Values of mean nearest-neighbour distance and surface energy calculated for films that contain tantalum

We calculated the mean nearest-neighbour distance and surface energy of 11 films that contain tantalum with PET-MAD-S 1.6 in UPET 0.3.1 and list the results below.

```
crystal         crystal structure    film  mean nearest-neighbour distance (Å)  surface energy (J/m²)
TaReSi4(100)                 C2/m   7.9 Å                               2.5436                   1.72
Ta2C(11-20)             CdI2 type   7.7 Å                               2.1241                   3.81
TaC(110)                rock salt   4.7 Å                               2.1848                   3.83
TaRe2(110)                 I4/mmm   4.5 Å                               2.5473                   2.88
TaAlRu2(110)               P4/mmm   4.4 Å                               2.5467                   2.64
TaNbVWO8(100)                Imm2  10.0 Å                               1.9062                   1.48
YTaO4(010)                   P2/c   5.5 Å                               1.9385                   0.80
TiTaSiGe(010)                  Cm   5.3 Å                               2.4859                   1.77
Ta2NbC3(10-10)              P-3m1  11.0 Å                               2.1103                   3.61
TaNb2C3(001)                 Immm  14.3 Å                               2.1843                   3.28
Ta2Ga3(100)                  P4/m  22.1 Å                               2.6484                   1.97
```

At the top of the mean nearest-neighbour distance scale stands Ta2Ga3(100) with 2.6484 Å, at the bottom TaNbVWO8(100) with 1.9062 Å. Across the table, the mean nearest-neighbour distance varies without evident dependence on the surface energy.